# Minimum direct gap, electron affinity and surface energy for a set of films with (100) faces

Listed below are the minimum direct gap, electron affinity and surface energy of 9 films with (100) faces. All values were obtained from r2SCAN+D4 calculations in the unnamed code.

```
crystal,crystal structure,film,minimum direct gap (eV),electron affinity (eV),surface energy (J/m²)
Ga2AgAsSe2(100),I-4m2,4.0 Å,0.39,4.13,0.511
Ag2S3(100),Fdd2,9.0 Å,1.03,4.60,0.501
KAg2AsO4(100),I-42m,8.8 Å,1.10,4.43,0.516
MgCdHg3S5(100),Imm2,8.3 Å,1.44,4.56,0.440
LaBiTeO2(100),I4mm,8.1 Å,1.80,2.21,0.891
Ba2Cu2O3(100),C2/m,19.4 Å,2.26,1.35,0.622
KAuS(100),Cmcm,9.4 Å,2.43,2.01,0.295
CaH2(100),Pnma,11.8 Å,3.94,2.03,0.691
ThSiO4(100),I4_1/amd,10.7 Å,5.12,2.20,1.042
```

ThSiO4(100) has the largest minimum direct gap of all entries, 5.12 eV, while Ga2AgAsSe2(100) has the smallest minimum direct gap, 0.39 eV. A larger electron affinity is mostly accompanied by a smaller minimum direct gap in this table.

ThSiO4(100) and Ba2Cu2O3(100) do not follow this trend. ThSiO4(100) has the larger electron affinity (2.20 eV against 1.35 eV), but its minimum direct gap is larger (5.12 eV against 2.26 eV). The same deviation occurs for MgCdHg3S5(100) relative to Ga2AgAsSe2(100). The larger electron affinity belongs to MgCdHg3S5(100) (4.56 eV vs. 4.13 eV), but its minimum direct gap is larger (1.44 eV vs. 0.39 eV). A similar electron affinity does not imply a similar minimum direct gap, as seen for LaBiTeO2(100) (2.21 eV, 1.80 eV) and ThSiO4(100) (2.20 eV, 5.12 eV). A mean minimum direct gap of 0.84 eV is found for the 3 crystals that contain silver, and one of 2.83 eV for the rest.